**Results for crystals of space group P-3m1 that contain sulfur: band gaps**

Values of band gaps for 11 crystals of space group P-3m1 that contain sulfur are given below. They were calculated with FLEUR MaX-R8.1 at the LDA (VWN) level. All structures had first been relaxed using r2SCAN+D3(BJ). The atomic mass column is taken from the formula. It was not calculated.

| crystal | band gap (eV) | mean atomic mass (u) |
|---|---|---|
| Re2SeS3 | 0.00 | 91 |
| Pt3SnS8 | 0.76 | 80 |
| ZrHf2S6 | 0.77 | 71 |
| MoSeS | 0.57 | 69 |
| Sn2SeS3 | 1.04 | 69 |
| NbSn3S8 | 0.00 | 59 |
| ZrSn2S6 | 0.90 | 58 |
| Nb3SnS8 | 0.00 | 54 |
| NbMoS4 | 0.00 | 53 |
| ZrTiS4 | 0.19 | 45 |
| BeS | 3.33 | 21 |

In this table the band gap and the mean atomic mass show no clear relation. Averaged over the 3 crystals that contain niobium, the band gap is 0.00 eV. Over the remaining crystals it is 0.95 eV.